For this exercise we take 18 crystals that contain nitrogen and tabulate their volume per atom and density, values that were calculated with SevenNet-0 using SevenNet 0.13.0. The mean atomic mass is fixed by the formula, so it is not among the calculated results.

| crystal | volume per atom (Å³) | density (g/cm³) | mean atomic mass (u) |
|---|---|---|---|
| HfVMo2N4 (Pmm2) | 10.18 | 9.73 | 59.67 |
| Y6AlN7 (C2/m) | 14.02 | 5.57 | 47.03 |
| TaNbCrN3 (Imm2) | 10.32 | 9.86 | 61.31 |
| YAlGa6N8 (C2/m) | 10.31 | 6.51 | 40.39 |
| YScInN3 (Imm2) | 13.16 | 6.11 | 48.45 |
| YAlN2 (R3m) | 14.78 | 4.04 | 35.98 |
| Sc4GaN5 (Immm) | 11.12 | 4.77 | 31.96 |
| Mn6PdRuN2 (P4/mmm) | 11.27 | 8.33 | 56.51 |
| Nb4CrN5 (I4/mmm) | 10.76 | 7.62 | 49.37 |
| Hf2CN (Pmmn) | 12.13 | 13.11 | 95.75 |
| ZrTiCN (P4/mmm) | 11.51 | 5.96 | 41.28 |
| LiTa2InN4 (I-4m2) | 10.85 | 10.33 | 67.46 |
| ZrNF (half-Heusler) | 11.91 | 5.77 | 41.41 |
| ZrTi2CN2 (I4/mmm) | 10.94 | 5.74 | 37.83 |
| Si2GeN4 (P2_1/m) | 11.26 | 3.89 | 26.40 |
| AlInSbN (P3m1) | 22.00 | 5.24 | 69.39 |
| La2Sc4GaInN8 (Cmmm) | 13.25 | 5.91 | 47.14 |
| TaAlN2 (P-6) | 10.54 | 9.30 | 58.99 |

The density ranges from 3.89 g/cm³ for Si2GeN4 up to 13.11 g/cm³ for Hf2CN. If we order the crystals by density, the mean atomic mass mostly increases along the list, so a higher density tends to come with a higher mean atomic mass. YAlGa6N8 and AlInSbN go against this tendency. YAlGa6N8 has the higher density (6.51 g/cm³ against 5.24 g/cm³), yet its mean atomic mass is lower: 40.39 u against 69.39 u. The heavier atoms of AlInSbN would by themselves raise its density, yet AlInSbN is still less dense than YAlGa6N8. What makes the difference is that each of its atoms takes up more room, 22.00 Å³ against 10.31 Å³, and since density is mean atomic mass divided by volume per atom, this is enough to reverse the order. Among the crystals, 3 contain tantalum. Their mean density is 9.83 g/cm³, against 6.55 g/cm³ for the others.